## Point defects in crystals that contain sulfur: computed outward shift of the neighbours and maximum shift of a host atom

Below are the outward shift of the neighbours and maximum shift of a host atom of 14 point defects in crystals that contain sulfur. These were computed, not measured. We used MACE-MPA-0 as run in MACE.

```
crystal     crystal structure                                                                defect  mean outward shift of neighbours (Å)  max. shift of a host atom (Å)
Cd4Hg2Te5S               P3m1                            Cd vacancy (site 4 of 4), cell of 35 atoms                                 -0.16                           1.28
Zn2SeS                  P-4m2   Se vacancy, −1% biaxial strain in the (001) plane, cell of 31 atoms                                 -0.12                           0.70
Hf2Te3S3                    –               Te-on-S antisite (site 3 of 3), sheet, cell of 32 atoms                                  0.21                           0.51
Cd3CoS4                  Amm2                                          Co vacancy, cell of 31 atoms                                  0.20                           0.40
Sn2SeS                   R-3m                                          Sn vacancy, cell of 27 atoms                                  0.15                           0.26
NaBiSeS                   R3m                                          Bi vacancy, cell of 27 atoms                                  0.18                           0.26
Cd2SeS                   P3m1                   Cd vacancy (next to 3 S and 1 Se), cell of 31 atoms                                 -0.11                           0.21
ScGaS3                      –                            Sc-on-Ga antisite, sheet, cell of 35 atoms                                  0.13                           0.17
ScVSi2S2                 P4mm                                    Si-on-V antisite, cell of 24 atoms                                  0.02                           0.13
PdS                 NiAs type  Pd vacancy, +2% biaxial strain in the (0001) plane, cell of 35 atoms                                 -0.01                           0.12
Sn4Te3SeS4                 Cm      Se-on-Sn antisite (next to 4 S, 1 Se and 1 Te), cell of 24 atoms                                 -0.04                           0.11
Cd3SeS2                  Imm2                                    S-on-Se antisite, cell of 30 atoms                                 -0.09                           0.09
Lu2CdS4                spinel                                          Cd vacancy, cell of 27 atoms                                  0.04                           0.05
ZrHfS4                      –                            Hf-on-Zr antisite, sheet, cell of 36 atoms                                 -0.02                           0.02
```

The Te-on-S antisite in Hf2Te3S3 had the largest outward shift of the neighbours in the table, 0.21 Å. The Cd vacancy in Cd4Hg2Te5S had the smallest, -0.16 Å. In these crystals, the maximum shift of a host atom did not follow the outward shift of the neighbours in any clear way.